**Calculated defect formation energy and maximum gap near the Fermi level for point defects in crystals that contain gallium**

Here are defect formation energy and maximum gap near the Fermi level for 16 point defects in crystals that contain gallium. All values come from PBE+D3(BJ) calculations run in VASP.

```
crystal	crystal structure	defect	defect formation energy (eV)	max. gap near the Fermi level (eV)
Ga2TeSe	P-6m2	Te-on-Se antisite, cell of 32 atoms	0.4	0.22
Ga2In2Se3S	P3m1	Se vacancy (site 3 of 3), cell of 31 atoms	3.0	0.24
Ga8Se7S	P1	Se vacancy (site 6 of 7), cell of 31 atoms	2.9	0.29
Ga7InSe8	P3m1	Se vacancy (site 1 of 8), cell of 47 atoms	2.9	0.29
GaIn3Se4	P3m1	Ga-on-In antisite (site 3 of 3), cell of 32 atoms	-0.1	0.31
Ga4TeSeS2	R3m	S-on-Se antisite, cell of 32 atoms	-0.3	0.31
GaSe	P6_3/mmc	Se vacancy, cell of 31 atoms	2.9	0.35
LaGaTe3	P3m1	Te interstitial, cell of 36 atoms	0.7	0.37
GaInTeSe	R3m	Te vacancy, +1% biaxial strain in the (0001) plane, cell of 27 atoms	1.0	0.39
GaInS2	P-6m2	Ga vacancy, cell of 31 atoms	3.1	0.52
GaInSeS	P3m1	Se-on-S antisite (site 4 of 4), cell of 48 atoms	0.2	0.57
Ga3InTeSe3	P3m1	Ga interstitial, −2.4% biaxial strain in the (0001) plane, cell of 33 atoms	1.3	0.57
Ga4SeS3	P3m1	Se vacancy, −2.4% biaxial strain in the (0001) plane, cell of 31 atoms	2.0	0.69
Ga3InSe4	P3m1	In interstitial, −1% biaxial strain in the (0001) plane, cell of 33 atoms	2.0	0.81
Ga4Se3S	P3m1	S interstitial, −2.4% biaxial strain in the (0001) plane, cell of 33 atoms	1.5	1.00
Ga2SeS	P3m1	S-on-Se antisite (site 1 of 2), cell of 32 atoms	-0.4	1.11
```

The maximum gap near the Fermi level of the S-on-Se antisite in Ga2SeS is largest in the table at 1.11 eV, while that of the Te-on-Se antisite in Ga2TeSe is smallest at 0.22 eV. There is no obvious pattern linking maximum gap near the Fermi level to defect formation energy among these crystals. The defect energies listed are for neutral defects, with the pure elements as the source and sink of atoms.